Calculations with RPBE+D3 in GPAW gave the mean nearest-neighbour distance and minimum direct gap of 12 crystals that contain tellurium, which are listed here.

| crystal | structure | mean nearest-neighbour distance (Å) | minimum direct gap (eV) |
|---|---|---|---|
| ZnTe | wurtzite | 2.65 | 1.37 |
| ZnHg2Te3 | C2 | 2.70 | 0.90 |
| CdTe | wurtzite | 2.84 | 0.85 |
| Bi2Te2S | R3m | 2.99 | 0.79 |
| Ga4TeSe2S | P3m1 | 2.49 | 0.68 |
| Sb2Te2S | R3m | 2.92 | 0.58 |
| Bi2Te2Se | R3m | 3.04 | 0.54 |
| Ga4TeSe3 | P3m1 | 2.50 | 0.48 |
| GaInTeSe | R3m | 2.66 | 0.40 |
| InTe | R3m | 2.83 | 0.26 |
| GaTlTeSe | R3m | 2.68 | 0.22 |
| GaInTe2 | P6_3mc | 2.71 | 0.18 |

Sorting by the minimum direct gap does not bring the mean nearest-neighbour distance into any recognizable order. The largest mean nearest-neighbour distance in the table belongs to Bi2Te2Se, at 3.04 Å. The smallest mean nearest-neighbour distance belongs to Ga4TeSe2S, at 2.49 Å.

These calculations do not establish whether all of the crystals can be made. Some of them exist only on paper.